Crystals that contain oxygen: calculated bulk modulus, volume per atom and Young's modulus

Calculated values only: bulk modulus, volume per atom and Young's modulus of 12 crystals that contain oxygen, obtained with SevenNet 0.13.0 at the SevenNet-0 level.

```
crystal             bulk modulus (GPa)  volume per atom (Å³)  Young's modulus (GPa)
MgGeO3 (R-3)                     168.8                  10.1                    216
MgAs2O6 (P-42_1m)                143.8                  10.2                    199
Na2VNiO4 (C2/m)                  102.5                  10.6                    132
GeSnO4 (Cmmm)                    196.6                  11.1                    251
BaCaRu2O6 (P4/mmm)               151.0                  12.8                    122
MgZnO2 (Cmmm)                    112.5                  12.9                     94
Sr2CuTeO6 (I4/m)                 108.5                  13.1                     78
MgZn2CdO4 (P-42m)                116.0                  13.5                     93
Cu5Pb2O6 (P-31m)                  95.9                  13.9                     31
SrPbO3 (Imma)                    101.8                  15.5                    111
NbSO (Cmmm)                      165.8                  15.8                    139
SiGeO4 (I-4)                      24.4                  16.1                     54
```

The volume per atom ranges from 10.1 Å³ for MgGeO3 to 16.1 Å³ for SiGeO4. In general, the volume per atom falls as the Young's modulus rises, with a few departures. NbSO and MgZnO2 go against this: NbSO has the higher Young's modulus (139 GPa against 94 GPa), yet its volume per atom is larger, 15.8 Å³ against 12.9 Å³. Averaged over the 4 crystals that contain magnesium, the volume per atom is 11.7 Å³, against 13.6 Å³ for the rest. Some of these crystals exist only on paper. Calculations like these cannot say which ones can be made.